Calculated Poisson's ratio, elastic constant C33 and minimum optical phonon frequency for crystals that contain gallium

Each of the 9 crystals that contain gallium in the table has its Poisson's ratio, elastic constant C33 and minimum optical phonon frequency listed, as calculated with PET-OMat-S in UPET.

| crystal | Poisson's ratio | C33 (GPa) | min. optical phonon at Γ (cm⁻¹) |
|---|---|---|---|
| Ga2PtRu (P4/mmm) | 0.3516 | 301.44 | 65 |
| VGaSnC (P3m1) | 0.3427 | 152.45 | 69 |
| Y2GaAg (P4/mmm) | 0.3314 | 82.22 | 90 |
| Rb2GaTlCl6 (P4/mmm) | 0.3238 | 38.02 | -138 |
| ScGaInN3 (P3m1) | 0.2976 | 345.76 | 98 |
| TaGaSi (P3_212) | 0.2529 | 355.49 | 86 |
| Ga2InSbP2 (I-4m2) | 0.2529 | 87.31 | 61 |
| Ga7Sb3P4 (R3m) | 0.2489 | 118.31 | 30 |
| ScAl2GaN4 (R3m) | 0.2427 | 505.50 | 120 |

No crystal here exceeds the elastic constant C33 of ScAl2GaN4, which is 505.50 GPa, and none falls below that of Rb2GaTlCl6, which is 38.02 GPa. The elastic constant C33 and the minimum optical phonon frequency tend to rise together: a higher elastic constant C33 usually comes with a higher minimum optical phonon frequency. The tendency does not hold for Ga2PtRu and Y2GaAg. The elastic constant C33 of Ga2PtRu is higher, at 301.44 GPa against 82.22 GPa, but its minimum optical phonon frequency is lower: 65 cm⁻¹ against 90 cm⁻¹. Negative values in the phonon table should be read as imaginary frequencies. If one appears, the structure as set up here is not stable.